# Table of electron affinity and band gap for films that contain arsenic

The electron affinity and band gap shown here for 6 films that contain arsenic come from LDA calculations run in SIESTA. These calculations start from structures that were relaxed with HSE06 beforehand.

```
crystal          crystal structure    film  electron affinity (eV)  band gap (eV)
SrMg2As2(10-11)              P-3m1  13.5 Å                    2.32          1.490
GaAlAs2(110)                 I-42d  10.0 Å                    4.42          0.805
ZnInAsTe(11-20)                R3m   4.3 Å                    3.62          1.762
Al2BAs3(010)                  Imm2  22.8 Å                    4.13          0.658
BaMg2As2(11-20)              P-3m1   6.7 Å                    3.07          0.594
ZnInAsSe(11-20)                R3m  16.7 Å                    4.48          0.798
```

Sorting by band gap doesn't bring the electron affinity into any clear order here.